For 10 crystals that contain aluminium, the density, maximum zone-centre phonon frequency without LO shift and mean nearest-neighbour distance were calculated with PET-MAD-S 1.6 in UPET and are given below. The mean atomic mass is not a result of the calculations. It follows from the formula.

```
crystal    structure  density (g/cm³)  max. phonon at Γ, no LO shift (cm⁻¹)  mean atomic mass (u)  mean nearest-neighbour distance (Å)
AlBi3N4        P-43m              8.3                                   586                    89                                 2.09
ZrAlAg          Imma              6.9                                   380                    75                                 2.81
CaLiAlP2        Pmmm              1.9                                   411                    27                                 2.56
TiAl2Rh         P3m1              5.5                                   348                    51                                 2.62
AlSn       NiAs type              5.2                                   325                    73                                 2.85
Al3In3PN5       P3m1              5.1                                   792                    44                                 2.00
Al5As3P2         R3m              3.2                                   459                    42                                 2.41
La2AlAs3       P-6m2              5.6                                   254                    88                                 2.93
Al6CuIr        P-6m2              5.7                                   411                    52                                 2.50
Al3Te4         Fd-3m              5.0                                   310                    84                                 2.72
```

Where the mean nearest-neighbour distance is larger, the maximum zone-centre phonon frequency without LO shift is usually lower. The trend does not hold for ZrAlAg compared with TiAl2Rh. With a mean nearest-neighbour distance of 2.81 Å against 2.62 Å, ZrAlAg still has the higher maximum zone-centre phonon frequency without LO shift, 380 cm⁻¹ against 348 cm⁻¹. The highest maximum zone-centre phonon frequency without LO shift belongs to Al3In3PN5 and the lowest maximum zone-centre phonon frequency without LO shift to La2AlAs3.